## Films with (100) faces: electron affinity, ionisation energy and band gap

The table lists the electron affinity, ionisation energy and band gap of 16 films with (100) faces. All values were calculated with HSEsol in VASP. The atomic positions and cell shapes were taken from a prior PBEsol relaxation.

```
crystal           crystal structure                    film  electron affinity (eV)  ionisation energy (eV)  band gap (eV)
SnO2(100)                    rutile                  11.9 Å                     6.4                     9.3            2.9
Al5As2P3(100)                  Imm2                   5.9 Å                     5.1                     6.0            0.9
GaInAs2(100)                 Pmn2_1                   6.2 Å                     4.5                     5.4            0.9
TiO2(100)                  I4_1/amd                   3.8 Å                     4.4                     8.6            4.2
GaInP2(100)                  Pmn2_1                   6.0 Å                     4.2                     6.0            1.8
AlPS4(100)                      I-4                  11.1 Å                     4.2                     7.2            3.0
In4AsPN2(100)                     –  8 Å, As at the surface                     4.2                     5.8            1.6
ZnHg2Te2Se(100)                Imm2                   6.6 Å                     4.1                     5.5            1.5
Ga3SbAs2(100)                 I-4m2                  10.3 Å                     4.0                     5.1            1.2
GaIn2As3(100)                 I-4m2                   8.4 Å                     3.8                     5.3            1.5
Sc2GeTe2Se2(100)               Imm2                   8.4 Å                     3.8                     4.8            1.0
Al2AsP(100)                  Pmn2_1                   3.9 Å                     3.6                     6.4            2.8
Si2Sn(100)                 I4_1/amd         8.2 Å, H-capped                     3.5                     4.8            1.3
SiGeSn(100)                    C2/m         6.2 Å, H-capped                     3.4                     5.1            1.7
SiGe(100)                      Pmma         9.8 Å, H-capped                     3.3                     4.9            1.7
LiCuBr2(100)                 Pmn2_1                   4.0 Å                     2.4                     6.6            4.1
```

Sorting by band gap roughly sorts the crystals by ionisation energy as well. Where the band gap is larger, the ionisation energy is usually higher. An example against the trend is SiGe(100). Its band gap of 1.7 eV exceeds the 0.9 eV of Al5As2P3(100). Its ionisation energy of 4.9 eV is nonetheless lower than that of Al5As2P3(100), which is 6.0 eV.